# Values of band gap and lattice parameter a across crystals with the wurtzite structure

The table lists the band gap and lattice parameter a of 6 crystals with the wurtzite structure, calculated with revPBE+D3(BJ) in SIESTA.

<table>
<tr><th>crystal</th><th>band gap (eV)</th><th>a (Å)</th></tr>
<tr><td>CdSe</td><td>0.897</td><td>4.32</td></tr>
<tr><td>CdTe</td><td>0.991</td><td>4.60</td></tr>
<tr><td>CdS</td><td>1.509</td><td>4.14</td></tr>
<tr><td>ZnS</td><td>2.618</td><td>3.82</td></tr>
<tr><td>AlN</td><td>4.500</td><td>3.09</td></tr>
<tr><td>BeO</td><td>7.616</td><td>2.70</td></tr>
</table>

A larger band gap mostly goes with a smaller lattice parameter a. The trend does not hold for CdTe and CdSe. Although the band gap of CdTe is larger (0.991 eV versus 0.897 eV), its lattice parameter a, 4.60 Å, is larger than that of CdSe, 4.32 Å. The 3 crystals that contain cadmium have a mean lattice parameter a of 4.35 Å, the others one of 3.20 Å.